**Substitution energy and maximum atomic spin moment of iron-doped crystals**

Below are 11 iron-doped crystals. We calculated their substitution energy and maximum atomic spin moment with PBEsol, using VASP.

| crystal | crystal structure | defect | substitution energy (eV) | max. spin moment of an atom (μB) |
|---|---|---|---|---|
| InGaZnO4 | R3m | Fe-doped, cell of 49 atoms | 2.02 | 3.91 |
| AlBN2 | P3m1 | Fe-doped, −1.6% biaxial strain in the (0001) plane, cell of 36 atoms | 3.90 | 3.44 |
| CrAlCo2 | Heusler | Fe-doped, cell of 32 atoms | -0.40 | 2.73 |
| CoRh | Amm2 | Fe-doped, −1.2% biaxial strain in the (10-10) plane, cell of 32 atoms | -0.07 | 2.66 |
| GaSe | – | Fe-doped, sheet, cell of 36 atoms | 2.18 | 2.65 |
| Cd3Pd | Cu3Au type | Fe-doped, cell of 32 atoms | 1.93 | 2.54 |
| LiCo2 | P6_3/mmc | Fe-doped, cell of 36 atoms | 0.02 | 2.45 |
| LuNbSi2O8 | I-4m2 | Fe-doped, cell of 36 atoms | 5.98 | 1.55 |
| Al6Ga | R-3m | Fe-doped, cell of 28 atoms | -0.17 | 1.37 |
| Ni2Ge | P6_3/mmc | Fe-doped, cell of 36 atoms | 0.51 | 1.21 |
| Co2Si | Pnma | Fe-doped, cell of 24 atoms | 0.31 | 0.24 |

We find no clear link between maximum atomic spin moment and substitution energy in this data. The defects are neutral. Their energies are for atoms exchanged with the pure elements.